Below are 11 crystals of space group Pmmm. The maximum atomic spin moments shown for them are r2SCAN results from VASP. All structures had already been relaxed with PBEsol. The values here were calculated on those structures. Keep in mind that the mean atomic mass is not computed. It is fixed by the formula.

<table>
<tr><th>crystal</th><th>max. spin moment of an atom (μB)</th><th>mean atomic mass (u)</th></tr>
<tr><td>Fe2CoNi3Pt2</td><td>3.22</td><td>92.11</td></tr>
<tr><td>MnCoNi5Au</td><td>3.56</td><td>75.54</td></tr>
<tr><td>CoAg3</td><td>2.08</td><td>95.64</td></tr>
<tr><td>Mn3Fe3Ge2</td><td>2.72</td><td>59.70</td></tr>
<tr><td>Fe2Co3Ni2Pt</td><td>3.01</td><td>75.12</td></tr>
<tr><td>MnCu3</td><td>3.85</td><td>61.39</td></tr>
<tr><td>Fe3CoNi5Pt3</td><td>3.28</td><td>92.10</td></tr>
<tr><td>FeCo2Pd</td><td>2.87</td><td>70.03</td></tr>
<tr><td>Ta2NbVS8</td><td>1.59</td><td>63.52</td></tr>
<tr><td>TiCrCN</td><td>2.53</td><td>31.47</td></tr>
<tr><td>Fe2NiPt</td><td>3.02</td><td>91.37</td></tr>
</table>

Put the maximum atomic spin moment next to the mean atomic mass. No clear pattern shows up in this set. Group the crystals. The 3 that contain manganese have a mean maximum atomic spin moment of 3.38 μB. The remaining ones have a mean of 2.70 μB.